### Maximum atomic spin moment, density and volume per atom for a set of crystals that contain germanium

Calculations with PBE in VASP gave the maximum atomic spin moment, density and volume per atom of 6 crystals that contain germanium, which are collected in this table.

```
crystal             max. spin moment of an atom (μB)  density (g/cm³)  volume per atom (Å³)
GaNi6Ge (P4/mmm)                                0.20              8.9                11.495
CeCu2SiGe (I4mm)                                0.43              7.2                17.046
La2FeMoGe2 (P-4m2)                              2.35              7.2                21.970
CrCuGe2O6 (R3)                                  2.79              5.8                10.177
LaMnFeGe2 (I-4m2)                               2.86              7.3                18.022
Mn2CoCuGe2 (P-6m2)                              2.88              8.1                12.858
```

The density ranged from 5.8 g/cm³ for CrCuGe2O6 to 8.9 g/cm³ for GaNi6Ge. Within this table, no clear connection was found between the maximum atomic spin moment of a crystal and its density.